Table of computed gap between filled and empty levels and maximum atomic spin moment for lithium interstitials

We report the gap between filled and empty levels and maximum atomic spin moment of 6 lithium interstitials. Every value results from a calculation with r2SCAN in VASP 6.6.1. The crystal structures come from a prior relaxation with PBEsol.

| crystal | crystal structure | defect | gap between filled and empty levels (eV) | max. spin moment of an atom (μB) |
|---|---|---|---|---|
| Al3BN4 | P-42m | Li interstitial, +2.4% biaxial strain in the (001) plane, cell of 33 atoms | 0.657 | 0.185 |
| NaFeO2 | P4_12_12 | Li interstitial, cell of 33 atoms | 0.000 | 3.820 |
| ZrHfTiGeO8 | I-4 | Li interstitial, cell of 25 atoms | 0.000 | 0.435 |
| C | C2/m | Li interstitial, cell of 33 atoms | 0.567 | 0.261 |
| HfTi2VO8 | P2/m | Li interstitial, cell of 25 atoms | 0.161 | 1.437 |
| LiO | P6_3/mmc | Li interstitial, cell of 33 atoms | 1.735 | 0.412 |

The maximum atomic spin moment and the gap between filled and empty levels run in opposite directions: where the maximum atomic spin moment is larger, the gap between filled and empty levels is usually smaller. The Li interstitial in HfTi2VO8 and the Li interstitial in ZrHfTiGeO8 illustrate a departure: the maximum atomic spin moment is 1.437 μB for the Li interstitial in HfTi2VO8 and 0.435 μB for the Li interstitial in ZrHfTiGeO8, but the gap between filled and empty levels of the Li interstitial in HfTi2VO8 (0.161 eV) is larger than that of the Li interstitial in ZrHfTiGeO8 (0.000 eV).